## Results for point defects in crystals that contain silicon: change in volume per atom, maximum gap near the Fermi level, distance to the site's neighbours and substitution energy

The table lists the change in volume per atom, maximum gap near the Fermi level, distance to the site's neighbours and substitution energy of 9 point defects in crystals that contain silicon. All values were calculated with HSE06 in the unnamed plane-wave code.

```
crystal,crystal structure,defect,change in volume (%),max. gap near the Fermi level (eV),mean distance to neighbours (Å),substitution energy (eV)
ZnAg2SiO4,Pc,"Hg-doped, cell of 32 atoms",2.607,1.9,2.2114,3.18
TiFe4Si3,P4/mmm,"Sb-doped, cell of 32 atoms",2.739,0.9,2.4472,4.36
Si2N2O,Cmc2_1,"Pd-doped, cell of 60 atoms",0.674,3.5,1.9493,9.65
Si3N4,P6_3/m,"Ir-doped, cell of 42 atoms",1.340,1.7,1.9592,7.66
WSi2,P6_222,"Al-doped, cell of 27 atoms",0.600,0.2,2.6321,-0.33
ZrSiO4,I4_1/a,"S-doped, cell of 24 atoms",5.119,4.3,2.1599,5.51
Ag2SiTe3,Cmc2_1,"Au-doped, cell of 36 atoms",-0.388,1.2,2.7556,0.33
BaSi2,Pnma,"Zn-doped, cell of 48 atoms",-0.004,1.0,2.7501,1.23
In2Si2O7,Fd-3m,"Sb-doped, cell of 44 atoms",4.214,3.2,1.9573,6.22
```

The largest maximum gap near the Fermi level in the table belongs to S-doped ZrSiO4, with 4.3 eV. The smallest belongs to Al-doped WSi2, with 0.2 eV. Crystals with a larger maximum gap near the Fermi level mostly have a smaller distance to the site's neighbours.

Compare S-doped ZrSiO4 with Sb-doped In2Si2O7. S-doped ZrSiO4 has the larger maximum gap near the Fermi level of the two, 4.3 eV against 3.2 eV. Its distance to the site's neighbours is still larger, 2.1599 Å against 1.9573 Å. This pair is an exception. The 4 crystals that contain oxygen have a mean maximum gap near the Fermi level of 3.2 eV. The others have a mean of 1.0 eV. The energies are for neutral defects. The pure elements serve as the source and sink of exchanged atoms.